The 10 crystals that contain lead in the table below are compared by their band gaps, which were computed with VASP at the r2SCAN level. For the structures, I used geometries that had been relaxed earlier with LDA. The column for mean atomic mass follows from the formula alone and is therefore not a calculated result.

| crystal | mean atomic mass (u) | band gap (eV) |
|---|---|---|
| Pt3PbS4 (Pmmm) | 115.09 | 0.00 |
| Sn3Pb4Se7 (R3m) | 124.12 | 0.00 |
| SiGe2Pb (P2) | 95.14 | 0.00 |
| ZrSnPb2O6 (P4mm) | 72.03 | 2.82 |
| SnPbBi2 (R3m) | 185.97 | 0.00 |
| SrCaTi4Pb2O12 (I4/mmm) | 46.28 | 2.41 |
| SiSnPbC (P3m1) | 91.50 | 0.00 |
| Ti2SnPbO6 (P4/mmm) | 51.76 | 1.43 |
| ZrHf3Pb4S12 (Pm) | 92.01 | 1.29 |
| BaZr2PbO6 (Cm) | 62.30 | 4.03 |

The band gap and the mean atomic mass appear to be inversely linked, since a larger band gap generally comes with a lower mean atomic mass in this set. One exception can be seen when comparing ZrSnPb2O6 with Ti2SnPbO6. Although ZrSnPb2O6 has the larger band gap (2.82 eV against 1.43 eV), its mean atomic mass of 72.03 u is higher than that of Ti2SnPbO6, which is 51.76 u.